### Crystals that contain boron: calculated volume per atom and density

The volume per atom and density given here for 12 crystals that contain boron are results of PBE calculations run in VASP. The mean atomic mass follows from the chemical formula alone. With PBE, calculated volumes usually come out slightly too large. This makes the densities slightly too low.

```
crystal             volume per atom (Å³)  mean atomic mass (u)  density (g/cm³)
B2PN (P4/mmm)                       8.18                 16.65              3.4
AlB2PN2 (I-4m2)                     9.46                 17.93              3.1
ScBN2 (R3m)                        10.12                 20.95              3.4
B5SbP6 (Cm)                        14.28                 30.14              3.5
InB2PN2 (P3m1)                     11.28                 32.57              4.8
AlGaBP3 (P3m1)                     17.73                 33.41              3.1
Cu6B2C3O3 (Pmm2)                   10.66                 34.78              5.4
Zn3BN3 (P4/mmm)                    10.74                 35.57              5.5
Al2InBP4 (Pm)                      19.54                 37.94              3.2
ZrHfB4 (Immm)                      10.12                 52.16              8.6
B8Bi3SbAs4 (I-4m2)                 16.92                 70.93              7.0
ZnIr2B2 (I4/mmm)                   11.37                 94.29             13.8
```

A higher density mostly goes with a higher mean atomic mass in this table. InB2PN2 has a higher density than Al2InBP4, 4.8 g/cm³ against 3.2 g/cm³. Its mean atomic mass is nevertheless lower, 32.57 u against 37.94 u. The lower density of Al2InBP4 does not come from lighter atoms, since its atoms are the heavier ones. It comes from the room they take up. The volume per atom is 19.54 Å³ for Al2InBP4 and 11.28 Å³ for InB2PN2. Since density is mass over volume per atom, this settles the comparison. A similar exception appears for B2PN relative to AlGaBP3. Its density is higher (3.4 g/cm³ against 3.1 g/cm³), while its mean atomic mass is lower (16.65 u against 33.41 u). AlGaBP3 and B2PN differ in both mean atomic mass and volume per atom. AlGaBP3 has the heavier atoms. Its volume per atom, 17.73 Å³ against 8.18 Å³, is also larger. The volume difference is the larger effect, so AlGaBP3 is the less dense crystal. Crystals that contain phosphorus, 6 in number, have a mean density of 3.5 g/cm³, while the rest average 7.3 g/cm³.